Here I collect 11 films that contain silicon and give their band gap and surface energy relative to the bulk and H2, each calculated with PBE using Quantum ESPRESSO.

```
crystal          crystal structure              film  band gap (eV)  surface energy against bulk and H2 (J/m²)
Si2GeSn3(010)                 Imm2   4.3 Å, H-capped            0.6                                       0.31
Si4Ge(100)                    C2/m  11.3 Å, H-capped            1.1                                       0.27
SiGe5(100)                   I-4m2   6.1 Å, H-capped            1.3                                       0.26
SiGe2(100)                   I-4m2   6.0 Å, H-capped            1.5                                       0.22
SiGe(100)                     Pmna   6.0 Å, H-capped            1.4                                       0.18
Si3GeSn2(11-20)               P3m1   4.2 Å, H-capped            1.9                                       0.18
Si2Ge3Sn(11-20)               P3m1   4.1 Å, H-capped            1.9                                       0.18
SiGeSn2(11-20)                P3m1   6.4 Å, H-capped            1.5                                       0.16
SiSn(11-20)                   P3m1   4.3 Å, H-capped            1.8                                       0.15
Si5Ge(100)                    Imm2   3.9 Å, H-capped            2.1                                       0.13
SiC(110)               zinc blende  18.6 Å, H-capped            1.6                                      -0.10
```

Crystals with a larger band gap mostly have a lower surface energy relative to the bulk and H2. Si3GeSn2(11-20) and SiC(110) go against this: with 1.9 eV against 1.6 eV, Si3GeSn2(11-20) has the larger band gap, while its surface energy relative to the bulk and H2 (0.18 J/m²) is higher than that of SiC(110) (-0.10 J/m²). Comparing Si2Ge3Sn(11-20) with SiGeSn2(11-20) gives another exception. With 1.9 eV against 1.5 eV, the band gap of Si2Ge3Sn(11-20) is larger, whereas its surface energy relative to the bulk and H2 is higher: 0.18 J/m² against 0.16 J/m². The surface energy relative to the bulk and H2 ranges from -0.10 J/m² for SiC(110) to 0.31 J/m² for Si2GeSn3(010).